# The calculated maximum atomic spin moment and gap between filled and empty levels of a set of point defects in crystals that contain oxygen

The table brings together 8 point defects in crystals that contain oxygen and their maximum atomic spin moment and gap between filled and empty levels, every figure the result of a calculation with HSE06+D3(BJ), run in the unnamed plane-wave code. Before any of these values were calculated, the structures were relaxed using PBEsol.

| crystal | crystal structure | defect | max. spin moment of an atom (μB) | gap between filled and empty levels (eV) |
|---|---|---|---|---|
| ThO2 | I4/mmm | F-doped, −2% biaxial strain in the (001) plane, cell of 24 atoms | 0.03 | 0.00 |
| ScGaIn2O6 | R3 | Hg-doped, cell of 40 atoms | 0.15 | 0.00 |
| ZnSi2SnO7 | C2 | Sb-doped, cell of 33 atoms | 0.17 | 0.77 |
| Zn2AsHO5 | P-1 | Si-doped, cell of 36 atoms | 0.34 | 0.55 |
| TaNbAl2O8 | Cm | Cd-doped, cell of 36 atoms | 0.44 | 1.28 |
| ScAlO3 | R3c | Al vacancy, cell of 39 atoms | 0.54 | 0.87 |
| Mg2Zn3CdO6 | R3 | Zn vacancy, cell of 23 atoms | 0.59 | 0.00 |
| LaLuY2O6 | Pm | Y vacancy (4-fold site), cell of 29 atoms | 0.65 | 0.00 |

There is no obvious pattern linking the maximum atomic spin moment to the gap between filled and empty levels in this set.